# Calculated maximum atomic spin moment, volume per atom and formation energy of crystals that contain iron

For 6 crystals that contain iron, maximum atomic spin moment, volume per atom and formation energy were calculated with VASP at the PBE level, and the results are collected below. Only the mean atomic mass does not come from the calculations, since it follows directly from the formula.

```
crystal	structure	max. spin moment of an atom (μB)	volume per atom (Å³)	mean atomic mass (u)	formation energy (eV/atom)
TaNb2Fe3Si3	Ima2	1.51	13.68	69	-0.583
LuFe10P2	P4/nmm	2.33	12.09	61	-0.294
MgFeAs	Pnma	1.43	15.39	52	-0.289
Zr3Fe3Si10Ge2	P2	1.22	14.73	48	-0.219
MnFeCoSi	I-4	2.47	11.93	49	-0.212
MnFeNi2	I4/mmm	3.23	11.79	57	-0.004
```

As a rule, a larger maximum atomic spin moment goes along with a smaller volume per atom in this table. For MgFeAs and Zr3Fe3Si10Ge2, things go the other way: MgFeAs leads in maximum atomic spin moment with 1.43 μB against 1.22 μB, but its volume per atom is larger, at 15.39 Å³ compared with 14.73 Å³. Ranked by maximum atomic spin moment, MnFeNi2 stands at the top with 3.23 μB and Zr3Fe3Si10Ge2 at the bottom with 1.22 μB.